Table of band gaps for crystals of space group R-3m that contain oxygen

For 10 crystals of space group R-3m that contain oxygen, the band gaps were calculated with PBEsol using FLEUR, and the results are given below. The mean atomic mass is not a calculated result but follows from the formula.

| crystal | mean atomic mass (u) | band gap (eV) |
|---|---|---|
| CaMn4O8 | 29.8 | 0.00 |
| InAuO2 | 85.9 | 0.00 |
| VSnO2 | 50.4 | 0.00 |
| LiNiO2 | 24.4 | 0.00 |
| AgBiO2 | 87.2 | 0.79 |
| NaRhO2 | 39.5 | 1.19 |
| KRhO2 | 43.5 | 1.30 |
| LiRhO2 | 35.5 | 1.37 |
| HfSnO4 | 60.2 | 2.27 |
| Zr4HfO10 | 46.9 | 3.35 |

The series LiRhO2 1.37 eV, NaRhO2 1.19 eV, KRhO2 1.30 eV shows no consistent rise or fall in the band gap down the group. Here the mean atomic mass shows no consistent relation to the band gap.